**Summary of elastic constant C12, Debye temperature and lattice parameter a for crystals of space group Fm-3m**

For 9 crystals of space group Fm-3m, the elastic constant C12, Debye temperature and lattice parameter a were calculated in LAMMPS with rigid-ion Morse, and the table collects the results.

| crystal | C12 (GPa) | elastic Debye temperature (K) | a (Å) |
|---|---|---|---|
| Sr2TiSnO6 | 110.4 | 572.00 | 7.99 |
| Ba2TiSnO6 | 117.9 | 507.86 | 8.12 |
| Ba2ZrTiO6 | 122.8 | 527.13 | 8.19 |
| SrCaTi2O6 | 124.1 | 686.55 | 7.77 |
| SrCaSn2O6 | 85.2 | 562.01 | 8.08 |
| BaCaSn2O6 | 90.3 | 535.44 | 8.15 |
| Sr6SnO8 | 36.2 | 371.51 | 10.17 |
| Sr6ZrO8 | 36.3 | 373.89 | 10.21 |
| Ca2TiSnO6 | 104.1 | 650.75 | 7.86 |

For Debye temperature, the extremes were SrCaTi2O6 at 686.55 K and Sr6SnO8 at 371.51 K. Crystals with a larger lattice parameter a mostly had a lower Debye temperature. This did not hold for Ba2ZrTiO6 and Ba2TiSnO6. Ba2ZrTiO6 had a larger lattice parameter a (8.19 Å, against 8.12 Å for Ba2TiSnO6), and yet its Debye temperature was higher: 527.13 K against 507.86 K. Along Ca2TiSnO6 650.75 K, Sr2TiSnO6 572.00 K, Ba2TiSnO6 507.86 K, with one element stepping down its group, each step lowered the Debye temperature. Across the table, the 4 crystals that contain calcium had a mean Debye temperature of 608.69 K, and the others one of 470.48 K.

Whether all of these crystals can be made was not settled by the calculations, and some are known only on paper.